For 14 crystals of space group Imm2 that contain phosphorus, the maximum zone-centre phonon frequency without LO shift, estimated Vickers hardness, volume per atom and transverse speed of sound were calculated with PET-OMAD-S, using UPET, and the results are collected in the following table.

| crystal | max. phonon at Γ, no LO shift (cm⁻¹) | estimated Vickers hardness (GPa) | volume per atom (Å³) | transverse speed of sound (km/s) |
|---|---|---|---|---|
| B3PN2 | 1006.8 | 32.33 | 7.625 | 8.03 |
| Al2BAsP2 | 687.7 | 8.13 | 17.932 | 4.16 |
| Al2GaP2N | 683.3 | 8.22 | 16.712 | 4.06 |
| Al3As2P | 413.1 | 5.66 | 22.029 | 3.37 |
| AlGaInP3 | 421.6 | 5.49 | 21.892 | 3.07 |
| Ga3AsPN | 453.1 | 7.22 | 17.552 | 3.04 |
| AlGa2As2P | 411.6 | 5.80 | 21.883 | 2.96 |
| In2BAsP2 | 697.4 | 6.32 | 20.754 | 2.88 |
| Al3Sb2P | 406.3 | 4.72 | 25.824 | 2.87 |
| Ga3Sb2P | 340.2 | 4.86 | 25.318 | 2.47 |
| In3AsP2 | 324.2 | 4.44 | 26.304 | 2.41 |
| Ga2In3As4P | 316.6 | 4.38 | 25.393 | 2.33 |
| In5Sb2P3 | 323.0 | 3.63 | 28.687 | 2.14 |
| In3Sb2P | 298.7 | 3.19 | 31.177 | 1.96 |

Of the crystals listed, B3PN2 has the highest transverse speed of sound, at 8.03 km/s, and In3Sb2P the lowest transverse speed of sound, at 1.96 km/s. A higher transverse speed of sound is, for the most part, accompanied by a higher estimated Vickers hardness. AlGaInP3 departs from this tendency. Its transverse speed of sound is higher than that of In2BAsP2 (3.07 km/s against 2.88 km/s), yet its estimated Vickers hardness is lower (5.49 GPa against 6.32 GPa). Of the crystals in the table, 3 contain nitrogen. Their mean transverse speed of sound is 5.04 km/s, while that of the remaining crystals is 2.78 km/s.